We have now calculated the maximum atomic spin moment and maximum gap near the Fermi level for 10 point defects in crystals that contain nitrogen, using PBEsol in VASP, and the results are collected in the table.

```
crystal    crystal structure                                      defect  max. spin moment of an atom (μB)  max. gap near the Fermi level (eV)
Y3Al2InN6               P31m            N interstitial, cell of 37 atoms                              0.31                               0.563
YScAlInN4                 Cm                   C-doped, cell of 32 atoms                              0.24                               0.783
YScIn2N4                 R3m                  Ba-doped, cell of 32 atoms                              0.09                               0.808
Ge3N4                 P6_3/m                                     12.5% C                              0.37                               0.906
Zr3Si3N8                  R3  N vacancy (next to 3 Si), cell of 27 atoms                              0.07                               1.131
YGa3N4                 P-43m                  Zn-doped, cell of 32 atoms                              0.11                               1.413
Al5InN6                   Cm  Al vacancy (site 1 of 5), cell of 35 atoms                              0.41                               2.031
Si3N4                   P31c            N interstitial, cell of 29 atoms                              0.34                               2.530
BaCSNCl               P2_1/m           C-on-N antisite, cell of 30 atoms                              0.20                               3.180
BN                  wurtzite                 N vacancy, cell of 35 atoms                              0.28                               3.438
```

Across these crystals, the maximum atomic spin moment does not follow the maximum gap near the Fermi level in any obvious direction. Of the crystals in the table, the N vacancy in BN has the largest maximum gap near the Fermi level, at 3.438 eV, and the N interstitial in Y3Al2InN6 the smallest, at 0.563 eV. The mean maximum gap near the Fermi level is 0.892 eV among the 4 crystals that contain yttrium and 2.203 eV among those that don't.